The volume per atom and formation energy of 20 crystals of four elements were calculated with SevenNet-0+D3(BJ) in SevenNet, and the results are collected in the following table.

| crystal | structure | volume per atom (Å³) | formation energy (eV/atom) |
|---|---|---|---|
| AlGa3In2Sb6 | P3m1 | 30.8 | -0.0614 |
| BiSb3Te5Se | Cm | 31.1 | -0.1931 |
| MnZnCd2Te4 | Cm | 31.7 | -0.2899 |
| AlGa4InAs6 | Cm | 23.7 | -0.3057 |
| Al2InAs2P | Cm | 23.5 | -0.3863 |
| Ti2Cd2P3Cl3 | C2/m | 19.3 | -0.7639 |
| NaAsNF | R3m | 12.9 | -1.0101 |
| KLiBi2O6 | R32 | 13.9 | -1.1992 |
| SiGeN2O | P2_1 | 12.8 | -1.1998 |
| MgIn4CdO8 | F-43m | 13.7 | -1.7530 |
| SrZnSbF | P4/nmm | 21.6 | -1.7991 |
| KYSO | Pmm2 | 26.7 | -2.1794 |
| LiTa2CuO6 | R32 | 10.9 | -2.4071 |
| ScTaPb2O6 | P4/mmm | 13.5 | -2.4241 |
| LaScBi2O6 | R3 | 15.4 | -2.4254 |
| ZrTiGe2O8 | I-4 | 10.1 | -2.4638 |
| Y2TaNbO8 | P2 | 12.4 | -3.2629 |
| Sr2ZrTiO6 | Pmm2 | 13.5 | -3.2734 |
| Ba3HfTi2O9 | Pmm2 | 13.7 | -3.3130 |
| La2YAlO6 | R-3 | 13.1 | -3.4528 |

- Of all the crystals in the table, MnZnCd2Te4 has the largest volume per atom, 31.7 Å³, and ZrTiGe2O8 the smallest, 10.1 Å³.
- As a rule, though not without exceptions, a larger volume per atom goes together with a higher formation energy in this table.
- LaScBi2O6 and NaAsNF go against this tendency. LaScBi2O6 has the larger volume per atom (15.4 Å³ against 12.9 Å³), yet its formation energy is lower: -2.4254 eV/atom against -1.0101 eV/atom.
- Likewise, Ba3HfTi2O9 has a larger volume per atom than LiTa2CuO6 (13.7 Å³ versus 10.9 Å³), but its formation energy is lower, with -3.3130 eV/atom for Ba3HfTi2O9 compared with -2.4071 eV/atom for LiTa2CuO6.
- If we split the table, the 3 crystals that contain antimony come to a mean volume per atom of 27.8 Å³, and the remaining ones to 16.5 Å³.
- Although the volume per atom of NaAsNF (12.9 Å³) is close to that of La2YAlO6 (13.1 Å³), the two crystals differ clearly in formation energy, with -1.0101 eV/atom and -3.4528 eV/atom.